## Results for crystals of three elements: density of states near the Fermi level and maximum atomic spin moment

This table contains density of states near the Fermi level and maximum atomic spin moment of 19 crystals of three elements. The values come from PBE calculations run in GPAW. Structures used here come from an earlier relaxation with PBEsol. Unlike the other columns, the mean atomic mass does not come from the calculations but from the formula.

| crystal | mean atomic mass (u) | DOS within 0.2 eV of the Fermi level (states/eV per atom) | max. spin moment of an atom (μB) |
|---|---|---|---|
| Ce2SbO2 (I4/mmm) | 87 | 2.0 | 0.5 |
| FeCoNi2 (Heusler) | 58 | 1.7 | 2.7 |
| Co2IrRu (P4/mmm) | 103 | 1.2 | 0.8 |
| MnCoNi6 (P4/mmm) | 58 | 1.1 | 3.1 |
| Co2NiAg (P3m1) | 71 | 1.0 | 1.7 |
| CoCuAu2 (C2/m) | 129 | 0.9 | 1.7 |
| MnFeNi2 (I-4m2) | 57 | 0.9 | 3.0 |
| TiVFe2 (P4/mmm) | 53 | 0.9 | 0.6 |
| Co2IrMo (P4/mmm) | 102 | 0.9 | 0.3 |
| VBiTe4 (C2/m) | 128 | 0.8 | 1.4 |
| SrMnIn2 (P4/nmm) | 93 | 0.8 | 3.4 |
| TiCu2Au (P4/mmm) | 93 | 0.8 | 0.3 |
| TiNbO4 (P-4m2) | 34 | 0.7 | 0.4 |
| CrNiTe2 (P-3m1) | 91 | 0.6 | 2.7 |
| Co3Cu4Pt (P3m1) | 78 | 0.6 | 1.7 |
| Mn2PBr (P3m1) | 55 | 0.6 | 3.8 |
| K2MoCl6 (Fm-3m) | 43 | 0.6 | 1.6 |
| TiVO4 (Cmmm) | 27 | 0.5 | 0.9 |
| FePt3B4 (Cm) | 86 | 0.3 | 0.4 |

The 4 crystals that contain manganese have a mean maximum atomic spin moment of 3.3 μB. For the others the mean is 1.2 μB. No clear relation between maximum atomic spin moment and mean atomic mass is seen in this table.